For 17 crystals that contain bismuth we compute the volume per atom, bulk modulus and shear modulus with PBE in the unnamed plane-wave code. The table gives the values. The column for the mean atomic mass follows from each formula and needs no calculation.

```
crystal                volume per atom (Å³)  mean atomic mass (u)  bulk modulus (GPa)  shear modulus (GPa)
BaNaTiBiO6 (F-43m)                   13.672                  51.3               133.8                   66
BiVO4 (Pbcn)                         13.780                  54.0                74.8                   32
In2Ag3BiO6 (C2/m)                    16.443                  71.5               100.0                   27
V2MnCoBi2 (R3m)                      17.681                 105.6               131.9                   30
Li2BiAsF12 (P-1)                     14.247                  32.9                12.8                   11
HfPtBi (I4mm)                        22.794                 194.2                83.9                   30
Ga4Bi3Sb (I4mm)                      27.184                 128.4                33.6                   11
KHf2BiO6 (C2/m)                      18.599                  70.1                80.0                   34
TlBiTe2 (R-3m)                       36.305                 167.1                28.4                   17
NaLi2Bi3S6 (C2/m)                    22.721                  71.3                40.6                   22
CuAuSnBi (P3m1)                      22.992                 147.1                72.6                   19
Sr2SnBiP2 (P4mm)                     30.006                  94.1                41.4                   22
LaPtBi (half-Heusler)                28.237                 181.0                77.7                   32
AlGaBi2O6 (R3)                       12.031                  61.1               110.5                   48
K2TaBiO6 (P4/mmm)                    14.146                  56.4               113.3                   91
Ca4NbBiS8 (C2/m)                     25.555                  51.3                42.6                   17
KBiTe2 (R-3m)                        38.038                 125.8                24.8                   14
```

The bulk modulus spans from 12.8 GPa for Li2BiAsF12 to 133.8 GPa for BaNaTiBiO6. Crystals with a higher bulk modulus mostly have a higher shear modulus as well.

A comparison of In2Ag3BiO6 and BiVO4 runs against this tendency. In2Ag3BiO6 has the higher bulk modulus of the two (100.0 GPa against 74.8 GPa), while its shear modulus (27 GPa) is lower than that of BiVO4 (32 GPa). The bulk modulus barely separates BaNaTiBiO6 (133.8 GPa) from V2MnCoBi2 (131.9 GPa), while the shear modulus does: 66 GPa against 30 GPa.

We do not establish here that all of these crystals can be made. Some of them exist only on paper.